## Results for tantalum-doped crystals: change in volume per atom, maximum gap near the Fermi level and distance to the site's neighbours

The change in volume per atom, maximum gap near the Fermi level and distance to the site's neighbours of 12 tantalum-doped crystals are listed below. They were computed with VASP, using PBEsol.

| crystal | crystal structure | defect | change in volume (%) | max. gap near the Fermi level (eV) | mean distance to neighbours (Å) |
|---|---|---|---|---|---|
| MgZnSnO4 | Imma | Ta-doped, cell of 28 atoms | 1.044 | 0.9 | 1.871 |
| YNbO4 | C2/c | Ta-doped, cell of 24 atoms | 0.039 | 3.6 | 1.906 |
| TiWO5 | Pmc2_1 | Ta-doped, cell of 28 atoms | 2.013 | 2.3 | 1.933 |
| SnSO | P2_13 | Ta-doped, cell of 24 atoms | 1.110 | 0.3 | 1.944 |
| Ca2Nb2O7 | Fd-3m | Ta-doped, cell of 44 atoms | 0.063 | 1.7 | 1.973 |
| Hf2SiSnO8 | I-4m2 | Ta-doped, cell of 24 atoms | −0.206 | 3.2 | 1.982 |
| BaSrHfTiO6 | I-4 | Ta-doped, cell of 40 atoms | 1.300 | 2.7 | 1.986 |
| ZrHf3O8 | Amm2 | Ta-doped, cell of 24 atoms | −0.468 | 3.8 | 1.996 |
| Nb2O5 | C2/m | Ta-doped, cell of 28 atoms | −0.069 | 2.1 | 1.999 |
| ZnCdSn2O6 | R3 | Ta-doped, cell of 40 atoms | 0.747 | 1.3 | 2.012 |
| TiSiC2 | P6_3mc | Ta-doped, cell of 32 atoms | 0.637 | 1.1 | 2.032 |
| MoN2 | P6_3/mmc | Ta-doped, cell of 24 atoms | 1.074 | 0.9 | 2.103 |

For these crystals, the distance to the site's neighbours and the change in volume per atom appear unrelated. For Ta-doped Hf2SiSnO8 and Ta-doped BaSrHfTiO6, the distance to the site's neighbours is nearly the same, 1.982 Å against 1.986 Å. The change in volume per atom differs clearly, −0.206 % against 1.300 %. At the top of the range in distance to the site's neighbours stands Ta-doped MoN2, with 2.103 Å. At the bottom stands Ta-doped MgZnSnO4, with 1.871 Å.